**Values of mean nearest-neighbour distance and elastic constant C12 for a set of crystals of three elements**

Here we have 9 crystals of three elements. For each one the table gives the mean nearest-neighbour distance and elastic constant C12. These are calculated values, from PBE runs in SIESTA.

| crystal | structure | mean nearest-neighbour distance (Å) | C12 (GPa) |
|---|---|---|---|
| La3AlP | Pm-3m | 3.024 | 9.2 |
| Na3SbSe4 | I-43m | 2.772 | 13.7 |
| Mg3GaAs | Pm-3m | 2.734 | 14.3 |
| InTlTe2 | I4/mcm | 3.073 | 14.6 |
| NaInSe2 | R-3m | 2.880 | 25.8 |
| Al2CdSe4 | spinel | 2.609 | 57.1 |
| KSbO3 | R-3 | 2.175 | 69.0 |
| VNiF | R3m | 2.191 | 138.6 |
| TaNbN2 | P-6 | 2.092 | 206.0 |

Now compare elastic constant C12 and mean nearest-neighbour distance. Crystals with a higher elastic constant C12 mostly have a smaller mean nearest-neighbour distance. This is a tendency, not a strict rule. Here is a case that breaks the rule. InTlTe2 has an elastic constant C12 of 14.6 GPa, Na3SbSe4 one of 13.7 GPa. So the elastic constant C12 is higher for InTlTe2. Its mean nearest-neighbour distance is 3.073 Å, though, and that is larger than 2.772 Å for Na3SbSe4. For TaNbN2 the elastic constant C12 is 206.0 GPa. No crystal in the table goes above that. For La3AlP it is 9.2 GPa, and none goes below.